**Table: change in volume per atom and density of states near the Fermi level of point defects in crystals that contain ruthenium**

Using VASP at the r2SCAN level, we calculated the change in volume per atom and density of states near the Fermi level of 14 point defects in crystals that contain ruthenium. The values are listed below.

\begin{tabular}{lrrrr}
\hline
crystal & crystal structure & defect & change in volume (\%) & DOS within 0.4 eV of the Fermi level (states/eV per atom) \\
\hline
TaNb2Ru2W & P4mm & V-doped, cell of 24 atoms & -1.128 & 0.9 \\
Nb2Co3Ru3 & P-4m2 & 16.7\% Au & 1.419 & 0.9 \\
LiCrRu2 & Heusler & Ni-doped, cell of 32 atoms & -0.621 & 0.7 \\
Sr2HfRuO6 & C2/m & 16.7\% N & 1.367 & 0.2 \\
Al3CoNiRu & P3m1 & Si-doped, cell of 36 atoms & -0.432 & 0.5 \\
RuWO5 & Pmma & Nb-doped, cell of 28 atoms & 0.768 & 0.2 \\
NbAl2Ru & I-4m2 & 12.5\% Zr & 1.092 & 0.4 \\
TiRu & CsCl type & 6.25\% W & 0.113 & 0.3 \\
Al4CuRu & P4/mmm & 12.5\% Zn & -0.317 & 0.3 \\
ZrRuP & P-62m & 11.1\% As & 0.897 & 0.5 \\
RhRu9 & P-6m2 & 2.78\% Pd & 0.186 & 0.9 \\
Al4RuMo & Cmmm & Si-doped, cell of 36 atoms & -0.426 & 0.8 \\
AlRu & CsCl type & 25\% Nb & 4.944 & 0.5 \\
RuO2 & rutile & 25\% Zr & 6.185 & 0.6 \\
\hline
\end{tabular}

Of the crystals in the table, RuO2 with 25% Zr has the largest change in volume per atom (6.185 %) and V-doped TaNb2Ru2W the smallest change in volume per atom (−1.128 %). No clear trend links the density of states near the Fermi level to the change in volume per atom in these results. The 3 crystals that contain oxygen have a mean change in volume per atom of 2.773 %, compared with 0.521 % for the others.